## Crystals of three elements: mean nearest-neighbour distance, Fermi velocity and c-axis Drude plasma energy

For 10 crystals of three elements, the mean nearest-neighbour distance, Fermi velocity and c-axis Drude plasma energy given here were calculated with PBEsol, using Quantum ESPRESSO 7.5.

| crystal | structure | mean nearest-neighbour distance (Å) | mean Fermi velocity (×10⁵ m/s) | c-axis Drude plasma energy (eV) |
|---|---|---|---|---|
| TaSiGe | I4mm | 2.706 | 7.651 | 4.86 |
| TiTaC2 | P4/mmm | 2.184 | 6.981 | 6.28 |
| ZrHfN2 | R3m | 2.105 | 6.368 | 5.17 |
| ZrNbC2 | R-3m | 2.258 | 6.338 | 5.86 |
| HfTaC2 | P-3m1 | 2.285 | 6.126 | 4.99 |
| Ta2AlC | R3m | 2.331 | 5.649 | 2.40 |
| TaCuW2 | P4mm | 2.682 | 3.882 | 3.89 |
| Ti2GaMo | P4/mmm | 2.700 | 3.664 | 3.49 |
| Sc2TeSe | R-3m | 2.732 | 3.375 | 1.87 |
| V2AlC | R3m | 2.176 | 3.248 | 2.18 |

Where the Fermi velocity is higher, the c-axis Drude plasma energy is mostly higher as well. TaSiGe goes against this trend. Its Fermi velocity is higher than that of ZrNbC2, 7.651 ×10⁵ m/s against 6.338 ×10⁵ m/s. Yet its c-axis Drude plasma energy is lower, 4.86 eV against 5.86 eV.